The following table summarises calculated Fermi velocity and lattice parameter c for 9 crystals of space group P-3m1 that contain carbon, obtained with PBE in VASP. Unlike the other columns, the mean atomic mass does not come from the calculations. It is fixed by the formula of each crystal.

```
crystal  mean atomic mass (u)  mean Fermi velocity (×10⁵ m/s)   c (Å)
TaWC2                    97.2                           4.447  5.7187
HfTaC2                   95.9                           5.990  5.6269
Hf2CN                    95.7                           5.419  5.5092
WMoC2                    76.0                           3.783  5.7318
TaMoC2                   75.2                           3.829  5.6913
HfNbC2                   73.9                           5.247  5.6495
Nb2CN                    53.0                           4.307  5.4799
CrMoC2                   43.0                           2.936  5.4595
VMoC2                    42.7                           2.974  5.4768
```

On the whole, the mean atomic mass follows the Fermi velocity, with crystals of higher Fermi velocity mostly showing a higher mean atomic mass. Comparing Hf2CN with TaWC2 shows a departure from the tendency: Hf2CN has the higher Fermi velocity (5.419 ×10⁵ m/s versus 4.447 ×10⁵ m/s) but the lower mean atomic mass (95.7 u versus 97.2 u).

HfNbC2 and WMoC2 also go against the tendency. Although the Fermi velocity of HfNbC2 is higher (5.247 ×10⁵ m/s compared with 3.783 ×10⁵ m/s for WMoC2), its mean atomic mass of 73.9 u is lower than the 76.0 u found for WMoC2. The Fermi velocity ranges from 2.936 ×10⁵ m/s for CrMoC2 to 5.990 ×10⁵ m/s for HfTaC2.